### Crystals that contain indium: band gaps

Calculations with LDA in ABINIT 10.8.3 gave the band gaps of the 12 crystals that contain indium in this table. The geometries come from an earlier relaxation with another method, PBEsol. Unlike the other columns, the mean atomic mass comes from the formula, not from the calculations.

```
crystal       structure  band gap (eV)  mean atomic mass (u)
Ga2InB2N5         I-4m2          1.715                  34.6
NaInS2             R-3m          1.645                  50.5
TaNbIn2O8            P2          3.314                  52.6
GaInO2             R-3m          0.000                  54.1
GaInP2            P-4m2          0.781                  61.6
Al3InAs4          P-43m          1.163                  61.9
InP         zinc blende          0.436                  72.9
LiInSn     half-Heusler          0.000                  80.2
In3AsP2            P3m1          0.000                  80.2
Al2InSb3           P3m1          0.513                  89.0
KInSn      half-Heusler          0.000                  90.9
AgInTe2            R-3m          0.000                 119.5
```

Crystals with a larger band gap mostly have a lower mean atomic mass. The tendency does not hold for Al2InSb3 against GaInO2. With a band gap of 0.513 eV against 0.000 eV, Al2InSb3 still has a mean atomic mass of 89.0 u, which is higher than the 54.1 u of GaInO2.